# Mean nearest-neighbour distance and density for a set of crystals that contain silicon

The following table gives calculated values for 10 crystals that contain silicon: the mean nearest-neighbour distance and density, obtained with PET-MAD-S 1.6 in UPET. The mean atomic mass is not a result of the calculations. It follows directly from the chemical formula.

| crystal | structure | mean nearest-neighbour distance (Å) | mean atomic mass (u) | density (g/cm³) |
|---|---|---|---|---|
| SiSn5N8 | Pm | 1.950 | 52.4 | 5.7 |
| LaPt2Si2 | P4/nmm | 2.629 | 117.0 | 10.6 |
| Si6SnC9 | P3m1 | 1.818 | 24.7 | 3.9 |
| Zr2TiTa5Si4 | Cmm2 | 2.625 | 104.0 | 10.4 |
| Si3PbC4 | P-43m | 1.964 | 42.4 | 5.8 |
| ZrHf2TiCu4Si8 | I4mm | 2.508 | 60.9 | 6.8 |
| Si3Pb | P3m1 | 2.443 | 72.9 | 4.9 |
| Si11Ge5 | Pm | 2.371 | 42.0 | 3.3 |
| Si8Ge7C | F-43m | 2.253 | 46.6 | 3.9 |
| TaWSi4 | Cmmm | 2.630 | 79.5 | 9.6 |

Crystals with a higher density tend to have a higher mean atomic mass as well, though not without exception. Compare Si3PbC4 with Si3Pb: the density is higher for Si3PbC4 (5.8 g/cm³) than for Si3Pb (4.9 g/cm³), while the mean atomic mass of Si3PbC4 (42.4 u) is lower than that of Si3Pb (72.9 u). This is an exception to the tendency. The atoms of Si3Pb weigh more on average than those of Si3PbC4, yet Si3Pb is less dense. The reason is the volume per atom, which is 24.9 Å³ for Si3Pb and 12.1 Å³ for Si3PbC4. If we take only the 3 crystals that contain carbon, the mean density is 4.5 g/cm³. The crystals outside this group give a mean of 7.3 g/cm³. The highest density belongs to LaPt2Si2, at 10.6 g/cm³. The lowest density belongs to Si11Ge5, at 3.3 g/cm³.